### Table of effective electron mass and minimum direct gap for crystals of space group P3m1

Here are effective electron mass and minimum direct gap for 11 crystals of space group P3m1. The calculations used r2SCAN and were carried out in VASP 6.6.1. The crystal structures were relaxed with PBEsol before these calculations.

| crystal | electron mass (mₑ) | minimum direct gap (eV) |
|---|---|---|
| La3ScO6 | 1.41 | 3.93 |
| Sc2AsN | 1.03 | 1.34 |
| ScAl5N6 | 0.97 | 3.45 |
| InBiS2 | 0.94 | 1.86 |
| Si3SnO8 | 0.79 | 3.81 |
| ScBi3O6 | 0.61 | 2.02 |
| CaMg2BiP | 0.38 | 1.16 |
| La2AsN | 0.37 | 1.49 |
| Y2AsN | 0.34 | 1.72 |
| AlInBN3 | 0.31 | 1.29 |
| InAlSb2 | 0.08 | 0.93 |

The effective electron mass ranges from 0.08 mₑ for InAlSb2 to 1.41 mₑ for La3ScO6. The effective electron masses mostly follow the minimum direct gaps. A crystal with a larger minimum direct gap usually has a larger effective electron mass. ScBi3O6 and Sc2AsN run against this tendency. The minimum direct gap of ScBi3O6 is larger, at 2.02 eV against 1.34 eV. Yet its effective electron mass is smaller, at 0.61 mₑ against 1.03 mₑ. In Sc2AsN 1.03 mₑ, Y2AsN 0.34 mₑ, La2AsN 0.37 mₑ, one element goes down its group of the periodic table. The effective electron mass rises and falls along the series. The 4 crystals that contain scandium have a mean effective electron mass of 1.00 mₑ. The others have a mean of 0.46 mₑ.